## Computed surface energy and mean nearest-neighbour distance of films with (001) faces that contain oxygen

Using PET-OMAD-S in UPET, we calculated the surface energy and mean nearest-neighbour distance of 14 films with (001) faces that contain oxygen, which the table below summarizes.

| crystal | crystal structure | film | surface energy (J/m²) | mean nearest-neighbour distance (Å) |
|---|---|---|---|---|
| SiO2(001) | P4_32_12 | 5.3 Å | 2.031 | 1.57 |
| CaSO4(001) | Cmcm | 10.5 Å | 0.350 | 1.62 |
| ZnSi2SnO6(001) | C2/c | 5.1 Å | 0.624 | 1.69 |
| SiGeO4(001) | P2_1/c | 7.0 Å | 1.772 | 1.70 |
| TiGe2O6(001) | C2 | 5.8 Å | 1.405 | 1.72 |
| ZnWO4(001) | P2/c | 9.8 Å | 1.031 | 1.84 |
| TiO2(001) | rutile | 7.4 Å | 1.743 | 1.86 |
| ScAlO3(001) | Pnma | 5.0 Å | 1.751 | 1.88 |
| CaWO4(001) | I4_1/a | 8.6 Å | 0.487 | 1.89 |
| Ti2O3(001) | Pnma | 8.2 Å | 2.040 | 1.93 |
| MgTa2O6(001) | P4_2/mnm | 18.4 Å | 2.228 | 1.94 |
| Y2HfO5(001) | Cmcm | 5.4 Å | 1.450 | 2.06 |
| Sr2PdO3(001) | Immm | 12.7 Å | 0.646 | 2.16 |
| CdO(001) | rock salt | 9.4 Å | 0.638 | 2.34 |

Across these crystals, the surface energy does not follow the mean nearest-neighbour distance in any clear way. The mean nearest-neighbour distance of TiO2(001) (1.86 Å) is close to that of CaWO4(001) (1.89 Å), whereas their surface energy differs clearly, 1.743 J/m² compared with 0.487 J/m².